# The degree of spin polarisation near the Fermi level, maximum atomic spin moment and Fermi velocity of crystals that contain nickel from calculation

The 6 crystals that contain nickel in the table were treated with LDA in SIESTA, and their degree of spin polarisation near the Fermi level, maximum atomic spin moment and Fermi velocity are given as calculated. Before these calculations, the geometries were relaxed with PBEsol.

```
crystal          degree of spin polarisation (%)  max. spin moment of an atom (μB)  mean Fermi velocity (×10⁵ m/s)
LiNiO2 (C2/m)                              94.47                             0.687                           1.547
CoNiRu2 (P-6m2)                             7.45                             0.788                           3.328
CoNi2Cu (C2/m)                             67.77                             1.565                           2.520
CoNi (WC type)                             69.90                             1.578                           3.151
FeCoNi2 (P4mm)                             57.60                             2.396                           2.689
FeNi (Pmmn)                                42.81                             2.482                           2.702
```

- The Fermi velocity broadly decreases as the degree of spin polarisation near the Fermi level increases across the table.
- The trend does not hold for CoNi relative to FeCoNi2. The degree of spin polarisation near the Fermi level is higher for CoNi (69.90 %) than for FeCoNi2 (57.60 %), while the Fermi velocity is higher for CoNi (3.151 ×10⁵ m/s) than for FeCoNi2 (2.689 ×10⁵ m/s).
- At the top of the Fermi velocity scale stands CoNiRu2 with 3.328 ×10⁵ m/s, at the bottom LiNiO2 with 1.547 ×10⁵ m/s.